For this comparison I took 14 crystals that contain phosphorus and calculated their effective hole mass, density, band gap and effective electron mass with r2SCAN+rVV10, using VASP 6.6.1.

```
crystal        structure  hole mass (mₑ)  density (g/cm³)  band gap (eV)  electron mass (mₑ)
B4P3N               Imm2             0.3             2.14           0.49               0.378
Ga2In2AsP3            Pm             0.2             4.77           0.67               0.088
AsPTe2Se             R3m             0.2             5.73           0.52               0.105
GaInAsP            P-4m2             0.1             5.04           0.90               0.063
SnPBr               P3m1             0.6             4.73           0.85               0.415
Al2GaP2N            P3m1             0.3             3.29           0.52               0.216
GaBP2               P3m1             0.3             3.78           0.55               0.305
LiCdP       half-Heusler             0.2             4.45           1.10               0.106
Al2B4P3N3           Amm2             0.6             2.29           0.94               0.644
SnPS3                R-3             0.7             3.41           1.68               0.984
B2PN               P-4m2             0.3             3.19           0.66               0.298
B4PN3               Imm2             0.8             2.24           1.72               0.443
B3PN2               Cmcm             0.3             2.27           1.08               0.613
AgBiP2Se6            R-3             1.5             5.51           1.63               0.249
```

Of all the crystals in the table, AsPTe2Se has the highest density, 5.73 g/cm³. The lowest density, 2.14 g/cm³, belongs to B4P3N. I see a general tendency for the effective electron mass to be smaller when the density is higher. It is a tendency, not a law.

SnPS3 and B4P3N break the pattern. With 3.41 g/cm³, SnPS3 has the higher density (against 2.14 g/cm³ for B4P3N), while its effective electron mass of 0.984 mₑ is larger than the 0.378 mₑ of B4P3N. The 6 crystals that contain nitrogen average 2.57 g/cm³ in density. The remaining ones average 4.68 g/cm³.